Table of longitudinal speed of sound, band gap and effective hole mass for crystals that contain silver

The table below gives the longitudinal speed of sound, band gap and effective hole mass of 10 crystals that contain silver, as calculated with PBE in GPAW.

| crystal | structure | longitudinal speed of sound (km/s) | band gap (eV) | hole mass (mₑ) |
|---|---|---|---|---|
| NaLi4Ag3S4 | P-43m | 4.32 | 1.05 | 0.48 |
| LiAgCl2 | P4/mmm | 3.72 | 1.33 | 0.66 |
| NaAgCl2 | P4/mmm | 3.58 | 1.34 | 0.73 |
| AlGaAg2Te4 | I-4 | 3.46 | 0.58 | 0.16 |
| SrAgSeCl | P4/nmm | 3.38 | 1.07 | 0.66 |
| Na4Ag2SbAs | Amm2 | 3.31 | 0.65 | 0.41 |
| CuAgCl2 | P3m1 | 3.20 | 0.32 | 0.84 |
| Ag3SI | R3 | 2.87 | 0.50 | 1.25 |
| NaAgTe | P4/nmm | 2.84 | 0.41 | 0.18 |
| Ag4I3Cl | Pm-3m | 2.80 | 0.36 | 0.41 |

- The values of longitudinal speed of sound lie between 2.80 km/s, found for Ag4I3Cl, and 4.32 km/s, found for NaLi4Ag3S4.
- Crystals with a larger band gap tend, on the whole, to have a higher longitudinal speed of sound as well.
- An exception is found in NaAgCl2 and NaLi4Ag3S4. The band gap of NaAgCl2 is larger (1.34 eV against 1.05 eV), but its longitudinal speed of sound, at 3.58 km/s, is lower than that of NaLi4Ag3S4, at 4.32 km/s.
- Although the band gap of NaLi4Ag3S4 (1.05 eV) is close to that of SrAgSeCl (1.07 eV), their longitudinal speeds of sound differ markedly: 4.32 km/s against 3.38 km/s.

It is common for PBE to give band gaps smaller than measured ones.